Lattice parameter a, density and band gap of crystals with the rock-salt structure

Here are calculated values for 6 crystals with the rock-salt structure, covering lattice parameter a, density and band gap, obtained with RPBE using VASP. Unlike the other columns, the mean atomic mass is simply worked out from the formula.

| crystal | a (Å) | density (g/cm³) | mean atomic mass (u) | band gap (eV) |
|---|---|---|---|---|
| NbCu | 5.16 | 7.5 | 78 | 0.0 |
| PbS | 6.08 | 7.1 | 120 | 0.7 |
| InP | 5.58 | 5.6 | 73 | 0.0 |
| SrO | 5.27 | 4.7 | 52 | 3.4 |
| MgS | 5.27 | 2.6 | 28 | 3.0 |
| NaH | 4.93 | 1.3 | 12 | 3.9 |

There is a general tendency for the density to be higher where the mean atomic mass is higher, with some exceptions. The trend breaks for PbS relative to NbCu, where a higher mean atomic mass (120 u rather than 78 u) comes with a density that is lower, namely 7.1 g/cm³ rather than 7.5 g/cm³. Compared with NbCu, the crystal PbS has heavier atoms, yet it is less dense. This comes down to volume: PbS has 28.10 Å³ per atom and NbCu has 17.21 Å³, and because density is mean atomic mass divided by volume per atom, the larger volume more than makes up for the heavier atoms. NbCu has the highest density in the table at 7.5 g/cm³, while NaH has the lowest at 1.3 g/cm³.